The following 15 silver-doped crystals were calculated with HSE06, using the unnamed code. For each crystal the table shows the substitution energy, density of states near the Fermi level, distance to the site's neighbours and change in volume per atom.

```
crystal    crystal structure                      defect  substitution energy (eV)  DOS within 0.4 eV of the Fermi level (states/eV per atom)  mean distance to neighbours (Å)  change in volume (%)
PtMo3                  Pm-3n  Ag-doped, cell of 32 atoms                       2.2                                                        0.8                           2.7848                   0.3
MgPd2Pt5              I4/mmm  Ag-doped, cell of 32 atoms                       0.2                                                        0.6                           2.8062                   0.5
Ir3Mo               P6_3/mmc  Ag-doped, cell of 24 atoms                       2.5                                                        0.5                           2.7554                   0.8
SrNi2Ge             P6_3/mmc  Ag-doped, cell of 32 atoms                       0.8                                                        0.4                           2.6063                   1.8
TiAu                  P4/nmm  Ag-doped, cell of 32 atoms                       0.8                                                        0.4                           2.9827                   0.0
AlPt3                 P4/mbm  Ag-doped, cell of 32 atoms                       0.8                                                        0.4                           2.8350                   0.5
HfNi2Si2              I4/mmm  Ag-doped, cell of 25 atoms                       2.3                                                        0.3                           2.4045                   2.5
In3Au4Sn3               P3m1  Ag-doped, cell of 30 atoms                       0.6                                                        0.3                           2.8759                   0.2
TiAlCu2              Heusler  Ag-doped, cell of 32 atoms                       0.7                                                        0.3                           2.6855                   1.4
WN                   WC type  Ag-doped, cell of 36 atoms                       0.1                                                        0.3                           2.3506                   1.7
CuPd               CsCl type  Ag-doped, cell of 32 atoms                       0.2                                                        0.2                           2.6319                   0.4
In3Pd2                 P-3m1  Ag-doped, cell of 30 atoms                       1.5                                                        0.2                           2.9311                   0.9
GaPt5P                P4/mmm  Ag-doped, cell of 28 atoms                       2.1                                                        0.2                           2.8395                   0.8
Cu3Ge               P6_3/mmc  Ag-doped, cell of 24 atoms                       0.5                                                        0.2                           2.7003                   2.3
Pt2Si                 I4/mmm  Ag-doped, cell of 24 atoms                       2.1                                                        0.2                           2.7294                   1.0
```

For this set of crystals, the distance to the site's neighbours does not follow the substitution energy in any obvious way. The substitution energy ranges from 0.1 eV for Ag-doped WN to 2.5 eV for Ag-doped Ir3Mo. Averaged over the 3 crystals that contain copper, the substitution energy is 0.5 eV. For the remaining crystals the mean is 1.3 eV. For the defects, two points apply: they are neutral, and their energies are for atoms exchanged with the pure elements.